**Effective hole mass, volume per atom and band gap of crystals of four elements**

This page collects effective hole mass, volume per atom and band gap for 16 crystals of four elements. All values come from PBE calculations in CP2K. Expect slightly too large volumes from PBE, and therefore slightly too low densities.

```json
[
  {"crystal": "Y2ScTaO7 (Cmmm)", "hole mass (mₑ)": 1.575, "volume per atom (Å³)": 13.156, "band gap (eV)": 3.19},
  {"crystal": "Ba4Zr3HfO12 (Im-3m)", "hole mass (mₑ)": 1.190, "volume per atom (Å³)": 15.194, "band gap (eV)": 3.14},
  {"crystal": "La2ScAlO6 (P4/mmm)", "hole mass (mₑ)": 1.081, "volume per atom (Å³)": 12.357, "band gap (eV)": 2.77},
  {"crystal": "ScNbPb2O6 (Amm2)", "hole mass (mₑ)": 0.593, "volume per atom (Å³)": 14.403, "band gap (eV)": 2.73},
  {"crystal": "Li5PS4Cl2 (Amm2)", "hole mass (mₑ)": 1.400, "volume per atom (Å³)": 19.043, "band gap (eV)": 2.61},
  {"crystal": "La2ScAl3O9 (Cmmm)", "hole mass (mₑ)": 0.815, "volume per atom (Å³)": 10.639, "band gap (eV)": 2.13},
  {"crystal": "GaInB2N4 (P-42m)", "hole mass (mₑ)": 0.469, "volume per atom (Å³)": 9.492, "band gap (eV)": 1.74},
  {"crystal": "K6NbPSe8 (R3)", "hole mass (mₑ)": 1.331, "volume per atom (Å³)": 33.175, "band gap (eV)": 1.71},
  {"crystal": "K2VAgS4 (Fddd)", "hole mass (mₑ)": 1.311, "volume per atom (Å³)": 27.411, "band gap (eV)": 1.32},
  {"crystal": "TiSiSN2 (Cm)", "hole mass (mₑ)": 1.152, "volume per atom (Å³)": 14.585, "band gap (eV)": 1.25},
  {"crystal": "MgGeAsP (I2_12_12_1)", "hole mass (mₑ)": 0.183, "volume per atom (Å³)": 24.307, "band gap (eV)": 0.95},
  {"crystal": "Tl3AsSe2S (Cm)", "hole mass (mₑ)": 0.479, "volume per atom (Å³)": 31.186, "band gap (eV)": 0.86},
  {"crystal": "Al8Sb4AsP3 (I-4m2)", "hole mass (mₑ)": 0.219, "volume per atom (Å³)": 25.688, "band gap (eV)": 0.67},
  {"crystal": "MnAl4HgSe8 (F-43m)", "hole mass (mₑ)": 0.486, "volume per atom (Å³)": 23.156, "band gap (eV)": 0.62},
  {"crystal": "MgPb2Se2S (P-3m1)", "hole mass (mₑ)": 0.190, "volume per atom (Å³)": 26.416, "band gap (eV)": 0.59},
  {"crystal": "GeSnSeS (R3m)", "hole mass (mₑ)": 0.259, "volume per atom (Å³)": 24.604, "band gap (eV)": 0.33}
]
```

The table places Y2ScTaO7 at one end of the effective hole mass range, with 1.575 mₑ, and MgGeAsP at the other, with 0.183 mₑ. As a rule, where the band gap is larger, the effective hole mass is larger too. One departure is seen for ScNbPb2O6, whose band gap of 2.73 eV is larger than the 1.32 eV of K2VAgS4, while its effective hole mass of 0.593 mₑ is smaller than the 1.311 mₑ of K2VAgS4. La2ScAlO6 and K6NbPSe8 likewise go against it. With 2.77 eV, La2ScAlO6 has a larger band gap than K6NbPSe8 with 1.71 eV, yet the effective hole mass of La2ScAlO6 (1.081 mₑ) is smaller than that of K6NbPSe8 (1.331 mₑ). Averaging the effective hole mass gives 0.294 mₑ over the 3 crystals that contain arsenic and 0.912 mₑ over the others. Compare GaInB2N4 and K6NbPSe8: almost equal in band gap (1.74 eV, 1.71 eV), they part clearly in effective hole mass (0.469 mₑ, 1.331 mₑ).